For 11 crystals that contain thallium, volume per atom and density were calculated with PET-MAD-S 1.6 using UPET and are tabulated below. Unlike the other columns, the mean atomic mass is taken from the formula.

<table>
<tr><th>crystal</th><th>structure</th><th>mean atomic mass (u)</th><th>volume per atom (Å³)</th><th>density (g/cm³)</th></tr>
<tr><td>YTlBr4</td><td>Cmmm</td><td>102.2</td><td>39.78</td><td>4.26</td></tr>
<tr><td>GaTlBi2</td><td>P4/mmm</td><td>173.0</td><td>29.44</td><td>9.76</td></tr>
<tr><td>Tl2Ag2AsCl</td><td>Pmn2_1</td><td>122.5</td><td>27.96</td><td>7.27</td></tr>
<tr><td>YTl3</td><td>Cu3Au type</td><td>175.5</td><td>26.52</td><td>10.99</td></tr>
<tr><td>AlTlSe2</td><td>I4/mcm</td><td>97.3</td><td>26.52</td><td>6.10</td></tr>
<tr><td>Tl8Te2SeC4S</td><td>R3m</td><td>128.1</td><td>25.45</td><td>8.36</td></tr>
<tr><td>Na4TlBrCl4</td><td>R-3m</td><td>51.8</td><td>24.88</td><td>3.46</td></tr>
<tr><td>Mg10Al3Tl</td><td>Cm</td><td>37.7</td><td>21.56</td><td>2.91</td></tr>
<tr><td>TlGeN2</td><td>P6_3/mmc</td><td>76.3</td><td>16.25</td><td>7.79</td></tr>
<tr><td>TlAsF6</td><td>R-3</td><td>49.2</td><td>15.23</td><td>5.36</td></tr>
<tr><td>MgZnTl2H6</td><td>Fm-3m</td><td>50.4</td><td>12.31</td><td>6.81</td></tr>
</table>

In most cases a crystal with a higher mean atomic mass also has a larger volume per atom. The trend does not hold for YTl3 and YTlBr4. YTl3 has the higher mean atomic mass, 175.5 u against 102.2 u, but its volume per atom is smaller, 26.52 Å³ against 39.78 Å³.